Crystals of space group R3m that contain bismuth: elastic constant C44 and density

The table below lists elastic constant C44 and density for 11 crystals of space group R3m that contain bismuth, all calculated with PET-MAD-S 1.6 in UPET.

```
crystal        C44 (GPa)  density (g/cm³)
Zr2Rh2BiSb         54.00            9.328
BaHfBiP            50.10            8.032
SrHfBiSb           43.80            7.991
InBBiAs            33.41            6.922
SrZrPt2Bi2         28.13           10.457
BaSrHf2Pt4Bi4      26.60           11.277
NaBiSeS            24.90            5.588
Ge2BiSb3Te8        19.42            6.807
ZnSiBi2            19.11            6.851
AlInBi2            18.88            6.602
NaBiTeSe           18.02            6.062
```

There is a general tendency for a higher density to come with a higher elastic constant C44. BaSrHf2Pt4Bi4 and BaHfBiP don't fit this. The density of BaSrHf2Pt4Bi4 is higher (11.277 g/cm³ vs. 8.032 g/cm³), but its elastic constant C44 of 26.60 GPa is lower than the 50.10 GPa of BaHfBiP. On average, the elastic constant C44 is 40.17 GPa for the 3 crystals that contain hafnium and 26.98 GPa for the others. Of all crystals in the table, Zr2Rh2BiSb has the highest elastic constant C44 (54.00 GPa) and NaBiTeSe the lowest elastic constant C44 (18.02 GPa).